**Elastic constant C11, volume per atom, elastic constant C44 and bulk modulus for a set of crystals that contain cobalt**

The following 14 crystals that contain cobalt were calculated with SevenNet-l3i5 in SevenNet, and the table gives their elastic constant C11, volume per atom, elastic constant C44 and bulk modulus.

| crystal | structure | C11 (GPa) | volume per atom (Å³) | C44 (GPa) | bulk modulus (GPa) |
|---|---|---|---|---|---|
| Al6Co | I4/mmm | 176.56 | 15.20 | 16 | 105.5 |
| FeCo2Si6 | P-3m1 | 224.15 | 12.90 | 21 | 182.5 |
| Sr3Fe2CoO6 | P4/mmm | 174.76 | 14.26 | 33 | 94.4 |
| CoPtSi4 | P4/mmm | 226.00 | 14.27 | 40 | 164.3 |
| TiNbCo8Mo2 | P3m1 | 356.16 | 12.31 | 51 | 232.6 |
| Al2Co3Ni3 | P-6m2 | 251.70 | 11.36 | 55 | 183.4 |
| ZrCo6Si3Ge3 | P-6m2 | 276.58 | 12.65 | 63 | 183.4 |
| MnCoNiPb | F-43m | 138.67 | 14.34 | 69 | 126.3 |
| TiAlCo2 | P4/mmm | 272.71 | 12.46 | 70 | 192.2 |
| Mn2CoPd | P4/mmm | 229.80 | 13.50 | 85 | 163.4 |
| AlInFe2Co4 | P4/nmm | 315.59 | 12.48 | 91 | 199.1 |
| CoWSi4 | P4/mmm | 186.02 | 14.50 | 95 | 189.1 |
| FeCoB2 | I-4m2 | 319.70 | 7.95 | 109 | 225.1 |
| CoNi6Pt | P4/mmm | 302.74 | 11.50 | 111 | 232.9 |

In this table the bulk modulus is highest for CoNi6Pt and lowest for Sr3Fe2CoO6, with values of 232.9 GPa and 94.4 GPa. The elastic constant C11 and the bulk modulus broadly rise together: a higher elastic constant C11 usually comes with a higher bulk modulus. The tendency does not hold for Mn2CoPd compared with CoWSi4. With a higher elastic constant C11 (229.80 GPa, against 186.02 GPa for CoWSi4), Mn2CoPd has a lower bulk modulus, 163.4 GPa against 189.1 GPa.